**Calculated mean nearest-neighbour distance, minimum direct gap and density of crystals that contain gallium**

Below, the mean nearest-neighbour distance, minimum direct gap and density are listed for 11 crystals that contain gallium. These values were obtained from calculations with LAK in VASP 6.6.1. Unlike the other columns, the mean atomic mass follows from the formula and not from the calculations.

```
crystal     structure  mean nearest-neighbour distance (Å)  minimum direct gap (eV)  density (g/cm³)  mean atomic mass (u)
ScGaInN3         P3m1                                 2.23                    2.355             6.59                  45.3
Ga2O3             R3m                                 1.96                    2.729             5.92                  37.5
ScGaN2         P4/mmm                                 2.21                    0.811             5.47                  35.7
Ga3AlN4         P-43m                                 1.93                    3.046             5.31                  36.5
Sc2GaN3         P-3m1                                 2.21                    2.567             5.08                  33.6
GaAlN2          P-6m2                                 1.92                    2.699             4.86                  31.2
ScGa2BN4           Pm                                 1.78                    2.812             4.75                  31.4
Sc2AlGaO6          R3                                 1.96                    5.140             4.43                  28.3
Al3GaSb3As         Cm                                 2.60                    0.850             4.25                  73.9
Al2GaN3          P3m1                                 1.90                    3.822             4.20                  27.6
GaAl3N4          P3m1                                 1.91                    4.237             3.97                  25.8
```

The mean nearest-neighbour distance ranges from 1.78 Å for ScGa2BN4 to 2.60 Å for Al3GaSb3As. The mean atomic mass and the mean nearest-neighbour distance broadly rise together: the crystals with a higher mean atomic mass mostly have a larger mean nearest-neighbour distance. Against this tendency, Ga2O3 has a higher mean atomic mass than ScGaN2 (37.5 u against 35.7 u) and still a smaller mean nearest-neighbour distance (1.96 Å against 2.21 Å).